The table that follows gives calculated values of electron affinity, ionisation energy and surface energy for 17 films that contain gallium. All calculations were run in CP2K with PBE.

```
crystal             crystal structure    film  electron affinity (eV)  ionisation energy (eV)  surface energy (J/m²)
Al2GaP3(010)                     Imm2   5.8 Å                    5.13                     5.7                   1.01
AlGaO3(11-20)                     R-3   9.9 Å                    4.90                     7.1                   1.60
GaInTe2(11-20)                   R-3m   8.6 Å                    4.80                     4.9                   0.21
LiGaSe2(11-20)                    R3m  16.2 Å                    4.78                     5.5                   0.18
Al2GaSb3(010)                    Imm2   6.6 Å                    4.71                     4.8                   0.59
AlGa2In2As5(11-20)                R3m   6.3 Å                    4.64                     5.1                   0.53
GaAs(110)                 zinc blende   6.1 Å                    4.63                     5.0                   0.60
AlGa4Sb5(100)                    Imm2   6.6 Å                    4.48                     4.6                   0.49
AlGaSe3(010)                       Cc   6.8 Å                    4.27                     5.8                   0.10
AlGaAsN(11-20)                   P3m1   5.3 Å                    4.21                     5.0                   0.30
GaIn5P6(10-10)                   P31m  12.5 Å                    4.14                     5.3                   0.54
Al2GaInN4(100)                    I-4   4.6 Å                    4.10                     4.6                   2.17
GaInAsP(11-20)                    R3m   8.3 Å                    3.87                     5.0                   0.44
GaInSbAs(11-20)                   R3m   4.4 Å                    3.79                     5.0                   0.34
Ga5As4P(11-20)                    R3m   8.1 Å                    3.78                     4.9                   0.57
Al5GaN6(10-10)                   P31m  14.1 Å                    2.92                     5.8                   2.21
MgScGaO4(11-20)                   R3m   5.0 Å                    2.76                     5.7                   1.23
```

Ordering the crystals by electron affinity does not bring any clear order into their values of surface energy. Consider GaIn5P6(10-10) and Al2GaInN4(100). Their electron affinity is practically the same, 4.14 eV against 4.10 eV, but their surface energy is not, at 0.54 J/m² against 2.17 J/m². Of the crystals listed, 3 contain nitrogen. Their mean electron affinity is 3.74 eV, against 4.33 eV for the remainder.